Calculations with HSE06, carried out in VASP 6.6.1, provide the band gap, Debye temperature and volume per atom of the 16 crystals of three elements listed in the table below. The mean atomic mass listed in the table is not a result of the calculations but follows directly from the chemical formula.

| crystal | band gap (eV) | elastic Debye temperature (K) | volume per atom (Å³) | mean atomic mass (u) |
|---|---|---|---|---|
| TiIrSb (half-Heusler) | 1.744 | 337.6 | 18.97 | 120.6 |
| NbRuAs (half-Heusler) | 1.046 | 397.3 | 17.09 | 89.6 |
| ZrSiSe4 (I4_1/amd) | 1.593 | 306.0 | 24.72 | 72.5 |
| ZrSiS4 (I4_1/amd) | 2.509 | 442.2 | 21.04 | 41.3 |
| NbRuBi (half-Heusler) | 1.116 | 286.3 | 20.16 | 134.3 |
| MgPbP2 (I-42d) | 1.148 | 266.8 | 26.20 | 73.4 |
| ZrIrSb (half-Heusler) | 2.143 | 335.0 | 20.85 | 135.1 |
| Mg4Se3S (P-43m) | 3.730 | 281.7 | 25.30 | 45.8 |
| HfIrSb (half-Heusler) | 1.848 | 307.1 | 20.53 | 164.2 |
| LiMgAs (half-Heusler) | 1.960 | 443.8 | 19.46 | 35.4 |
| CsZnP (P-6m2) | 1.463 | 252.8 | 28.65 | 76.4 |
| MgGa2O4 (spinel) | 5.126 | 619.9 | 10.38 | 32.5 |
| MgZnS2 (P3m1) | 3.646 | 352.4 | 21.30 | 38.5 |
| MgAl2O4 (spinel) | 7.204 | 858.4 | 9.42 | 20.3 |
| KTaO3 (R-3) | 6.116 | 334.5 | 15.38 | 53.6 |
| NbRuP (half-Heusler) | 0.947 | 439.1 | 16.11 | 75.0 |

Of the crystals in the table, MgAl2O4 has the highest Debye temperature (858.4 K) and CsZnP the lowest (252.8 K). The Debye temperature and the volume per atom tend to move in opposite directions: crystals with a higher Debye temperature mostly show a smaller volume per atom. Compared with KTaO3, ZrSiS4 has the higher Debye temperature (442.2 K against 334.5 K) and nevertheless the larger volume per atom (21.04 Å³ against 15.38 Å³), contrary to the tendency. In the sequence TiIrSb 337.6 K, ZrIrSb 335.0 K, HfIrSb 307.1 K, where only one element changes down a group, each step brings a fall in the Debye temperature. Averaged over the 3 crystals that contain oxygen, the Debye temperature is 604.3 K. For the others, the mean is 342.2 K.